For 13 crystals of space group Pm-3m we calculated the shear modulus, effective hole mass and transverse speed of sound with PBEsol, using Quantum ESPRESSO, and the results are collected in the table below.

```
crystal   shear modulus (GPa)  hole mass (mₑ)  transverse speed of sound (km/s)
SnPb3F8                  23.7            2.28                             1.799
K4BrF3                   13.0            1.68                             2.276
Rb4IF3                    8.8            1.04                             1.623
RbNa3Br4                  9.5            1.03                             1.724
RbK3H4                   10.7            0.94                             2.382
Rb3KH4                    9.6            0.79                             1.959
Sr4SeO3                  45.8            0.64                             3.100
Ba4SeS3                  25.2            0.50                             2.343
Sr4SeS3                  33.1            0.47                             2.884
Ba3MgS4                  27.2            0.46                             2.607
Ca4SeS3                  40.1            0.44                             3.644
Sr4Te3S                  24.0            0.34                             2.263
BaPb3Se4                 24.9            0.14                             1.835
```

As a rule, though not in every case, the crystals with a higher shear modulus are also those with a higher transverse speed of sound. BaPb3Se4 and RbK3H4 go against this tendency: with a shear modulus of 24.9 GPa, BaPb3Se4 exceeds RbK3H4 (10.7 GPa) in this respect, yet its transverse speed of sound, 1.835 km/s, is lower than that of RbK3H4, 2.382 km/s. The mean shear modulus is 9.7 GPa among the 4 crystals that contain rubidium and 28.6 GPa among those that do not. Across the table, the shear modulus ranges from 8.8 GPa for Rb4IF3 to 45.8 GPa for Sr4SeO3.